Log entry: maximum zone-centre phonon frequency without LO shift and minimum optical phonon frequency of crystals of three elements

The table holds 12 crystals of three elements with their maximum zone-centre phonon frequency without LO shift and minimum optical phonon frequency, all calculated with PBEsol using VASP.

```
crystal            max. phonon at Γ, no LO shift (cm⁻¹)  min. optical phonon at Γ (cm⁻¹)
AuSiB (P6_3/mmc)                                    754                             -162
ZnCdO2 (I4_1/amd)                                   464                              -85
GeSnTe2 (P4/mmm)                                    105                              -82
In2SeS2 (Imm2)                                      293                               10
In5As4P (R3m)                                       308                               31
NaAgSe (P4/nmm)                                     170                               43
LiInS2 (I-42d)                                      384                               83
GaInN2 (Pmc2_1)                                     646                               88
TiSi3C4 (R3m)                                       853                              108
TiGe3O8 (C2/m)                                      805                              118
TaVW2 (P4/mmm)                                      268                              138
Ta2NbN3 (Amm2)                                      591                              150
```

In these crystals the maximum zone-centre phonon frequency without LO shift and the minimum optical phonon frequency look unrelated. I get the lowest minimum optical phonon frequency for AuSiB (-162 cm⁻¹) and the highest minimum optical phonon frequency for Ta2NbN3 (150 cm⁻¹). I have written imaginary phonon frequencies as negative values in the table. A structure with any of them is not stable in this form.